### Calculated estimated Vickers hardness, longitudinal speed of sound, mean nearest-neighbour distance and transverse speed of sound for crystals that contain indium

Listed below are 9 crystals that contain indium with their estimated Vickers hardness, longitudinal speed of sound, mean nearest-neighbour distance and transverse speed of sound, all calculated in the unnamed plane-wave code with PBE.

| crystal | structure | estimated Vickers hardness (GPa) | longitudinal speed of sound (km/s) | mean nearest-neighbour distance (Å) | transverse speed of sound (km/s) |
|---|---|---|---|---|---|
| Ga3InP4 | P3m1 | 6.5 | 5.54 | 2.4077 | 3.22 |
| AlGaIn2P4 | Cm | 5.9 | 5.51 | 2.4318 | 3.13 |
| GaInP2 | Cm | 6.0 | 5.24 | 2.4336 | 3.01 |
| Ga2InAs2P | P3m1 | 5.3 | 4.65 | 2.4962 | 2.68 |
| AlGa2In3As3P3 | P31m | 4.9 | 4.68 | 2.5032 | 2.66 |
| GaInSbAs | I2_12_12_1 | 4.0 | 3.91 | 2.6141 | 2.23 |
| InAs | zinc blende | 3.7 | 3.91 | 2.6790 | 2.15 |
| GaIn2Sb2As | P3m1 | 3.5 | 3.70 | 2.6950 | 2.09 |
| InSb | zinc blende | 2.9 | 3.40 | 2.8733 | 1.88 |

The transverse speed of sound and the mean nearest-neighbour distance put the crystals in exactly opposite orders. Of the crystals listed, InSb has the largest mean nearest-neighbour distance, at 2.8733 Å, and Ga3InP4 the smallest, at 2.4077 Å.